The band gap, volume per atom and formation energy of crystals of space group I4_1/amd

For 11 crystals of space group I4_1/amd, the table shows the band gap, volume per atom and formation energy. These were obtained from PBEsol calculations in ABINIT. The mean atomic mass is not a result of the calculations. It follows from the formula.

| crystal | band gap (eV) | volume per atom (Å³) | mean atomic mass (u) | formation energy (eV/atom) |
|---|---|---|---|---|
| ZrO2 | 3.9 | 14.179 | 41.1 | −3.4781 |
| YVO4 | 3.0 | 13.118 | 34.0 | −3.1103 |
| ScPO4 | 4.7 | 10.399 | 23.3 | −3.0107 |
| LiLuO2 | 3.9 | 11.670 | 53.5 | −2.9953 |
| NbBiO4 | 2.7 | 15.573 | 61.0 | −2.0558 |
| CsReO4 | 4.4 | 21.246 | 63.9 | −1.9319 |
| SrCu2O2 | 1.7 | 14.271 | 49.3 | −1.3952 |
| BaCu2O2 | 1.2 | 16.124 | 59.3 | −1.3456 |
| TcO2 | 0.0 | 12.123 | 43.0 | −1.2454 |
| CsReS4 | 0.9 | 32.473 | 74.6 | −0.5557 |
| LiAu | 0.0 | 15.762 | 102.0 | −0.4570 |

Crystals with a higher mean atomic mass mostly have a larger volume per atom as well. There are exceptions. The tendency fails for LiLuO2 and ZrO2. Of the two, LiLuO2 has the higher mean atomic mass, with 53.5 u against 41.1 u. But the volume per atom of LiLuO2 is smaller: 11.670 Å³ against 14.179 Å³. At the top of the range in volume per atom stands CsReS4, with 32.473 Å³. At the bottom stands ScPO4, with 10.399 Å³.

The band gaps here come from PBEsol. Such values are usually smaller than measured ones.